# The in-plane Young's modulus, work function and density of states near the Fermi level of single layers from calculation

I ran PBE calculations in the unnamed plane-wave code for 10 single layers, and the table gives their in-plane Young's modulus, work function and density of states near the Fermi level.

| crystal | in-plane Young's modulus (N/m) | work function (eV) | DOS within 0.2 eV of the Fermi level (states/eV per atom) |
|---|---|---|---|
| NbFeSe4 | 70.8 | 4.8 | 0.3 |
| TaFeSe4 | 75.5 | 4.7 | 0.3 |
| In2Te3 | 48.3 | 5.4 | 0.4 |
| NbMoS4 | 106.0 | 6.0 | 0.5 |
| FeSbSe4 | 32.9 | 5.0 | 0.7 |
| Ta3Se2S4 | 98.6 | 5.7 | 0.8 |
| CrSe2 | 48.9 | 5.5 | 0.8 |
| CrS2 | 58.4 | 5.9 | 0.8 |
| NbS2 | 87.5 | 6.1 | 0.9 |
| Nb3Se2S4 | 86.8 | 5.9 | 0.9 |

Where the work function is larger, the density of states near the Fermi level is mostly higher too. NbMoS4 does not follow this: its work function is larger than that of Ta3Se2S4 (6.0 eV against 5.7 eV), yet its density of states near the Fermi level is lower (0.5 states/eV per atom against 0.8 states/eV per atom).

Of the crystals in the table, NbS2 has the largest work function, at 6.1 eV, and TaFeSe4 has the smallest work function, at 4.7 eV. The mean work function is 4.8 eV for the 3 crystals that contain iron and 5.8 eV for all other crystals in the table.